This data set lists the distance to the site's neighbours and substitution energy of 9 antimony-doped crystals that contain tin, all calculated with PBEsol in Quantum ESPRESSO 7.5.

```
crystal,crystal structure,defect,mean distance to neighbours (Å),substitution energy (eV)
Si2SnN4,P2_1/m,"Sb-doped, cell of 28 atoms",2.0109,5.8
SnGeSiC,P3m1,"Sb-doped, cell of 36 atoms",2.2666,1.3
CdCu2SnSe4,I-42m,"Sb-doped, cell of 32 atoms",2.6736,1.1
CdSnO3,R32,"Sb-doped, cell of 30 atoms",2.0665,1.0
SnSe,rock salt,"Sb-doped, cell of 32 atoms",2.9392,0.8
GeSn,zinc blende,"Sb-doped, cell of 32 atoms",2.6953,0.6
SiGe4Sn3,P-43m,"Sb-doped, cell of 32 atoms",2.7066,0.4
LaSn3,Cu3Au type,"Sb-doped, cell of 32 atoms",3.3558,0.0
SiSn7,P-43m,"Sb-doped, cell of 32 atoms",2.8956,-0.1
```

- In general, the distance to the site's neighbours runs against the substitution energy: where the substitution energy is higher, the distance to the site's neighbours is usually smaller.
- An example that runs the other way is Sb-doped SnSe, whose substitution energy of 0.8 eV is higher than the 0.4 eV of Sb-doped SiGe4Sn3, while its distance to the site's neighbours, 2.9392 Å, is larger than the 2.7066 Å found for Sb-doped SiGe4Sn3.
- The substitution energy is highest for Sb-doped Si2SnN4, with 5.8 eV, and lowest for Sb-doped SiSn7, with -0.1 eV.

Only neutral defects are included, and their energies are stated for atoms exchanged with the pure elements.